# Minimum direct gap and mean nearest-neighbour distance of crystals of space group Pmm2 that contain oxygen

This table covers 12 crystals of space group Pmm2 that contain oxygen. Their minimum direct gap and mean nearest-neighbour distance were calculated with PBEsol using the unnamed plane-wave code. The mean atomic mass is not a calculated result. It follows from the chemical formula.

```
crystal     mean atomic mass (u)  minimum direct gap (eV)  mean nearest-neighbour distance (Å)
BaZr2PbO6                  62.30                    3.532                                2.177
CaZrTiPbO6                 48.24                    3.004                                2.014
SrCaHfTiO6                 45.00                    2.926                                2.030
Hf3SnO8                    65.18                    2.805                                2.040
CaTi2PbO6                  43.90                    2.711                                1.958
Ba2TaBiO6                  76.06                    2.279                                2.120
Sr2TaBiO6                  66.12                    2.122                                2.084
Ca2TaBiO6                  56.61                    2.013                                2.044
LaTaPb2O6                  83.03                    1.982                                2.080
Ta2NbSbO10                 52.61                    1.762                                1.928
Ca2In2O5                   43.31                    1.387                                2.075
RbLaSeO                    79.84                    1.094                                2.583
```

The mean nearest-neighbour distance ranges from 1.928 Å for Ta2NbSbO10 to 2.583 Å for RbLaSeO. A larger mean nearest-neighbour distance goes, on the whole, with a higher mean atomic mass. Compared with Ta2NbSbO10, Ca2In2O5 has a larger mean nearest-neighbour distance, 2.075 Å against 1.928 Å. Even so, its mean atomic mass of 43.31 u is lower than that of Ta2NbSbO10, 52.61 u. With each step down the group, the mean nearest-neighbour distance increases: Ca2TaBiO6 2.044 Å, Sr2TaBiO6 2.084 Å, Ba2TaBiO6 2.120 Å.